For 8 crystals of four elements, the densities of states near the Fermi level were calculated with LDA. The program used was VASP. The table below shows the results. The crystal structures were relaxed beforehand with a different method, PBE. Unlike the other columns, the mean atomic mass is fixed by the formula and needs no calculation.

```json
[
  {"crystal": "PdPt3Si2Ge2 (Pm)", "mean atomic mass (u)": 111.64, "DOS within 0.2 eV of the Fermi level (states/eV per atom)": 0.27},
  {"crystal": "Y4MgScIr2 (R-3m)", "mean atomic mass (u)": 101.17, "DOS within 0.2 eV of the Fermi level (states/eV per atom)": 0.89},
  {"crystal": "Ta2NbCN2 (Pm)", "mean atomic mass (u)": 82.47, "DOS within 0.2 eV of the Fermi level (states/eV per atom)": 0.23},
  {"crystal": "Zr2Ta3C2N3 (I4mm)", "mean atomic mass (u)": 79.13, "DOS within 0.2 eV of the Fermi level (states/eV per atom)": 0.34},
  {"crystal": "BaNiSeO (Cmcm)", "mean atomic mass (u)": 72.75, "DOS within 0.2 eV of the Fermi level (states/eV per atom)": 0.75},
  {"crystal": "MgNbOs2C4 (P4mm)", "mean atomic mass (u)": 68.21, "DOS within 0.2 eV of the Fermi level (states/eV per atom)": 0.31},
  {"crystal": "NbCr2WN2 (P4mm)", "mean atomic mass (u)": 68.13, "DOS within 0.2 eV of the Fermi level (states/eV per atom)": 0.41},
  {"crystal": "Ga4AsP2N (R3m)", "mean atomic mass (u)": 53.72, "DOS within 0.2 eV of the Fermi level (states/eV per atom)": 0.07}
]
```

Knowing the density of states near the Fermi level of a crystal in this table does not tell us much about its mean atomic mass. Averaged over the 4 crystals that contain nitrogen, the density of states near the Fermi level is 0.26 states/eV per atom. Averaged over the rest, it is 0.56 states/eV per atom.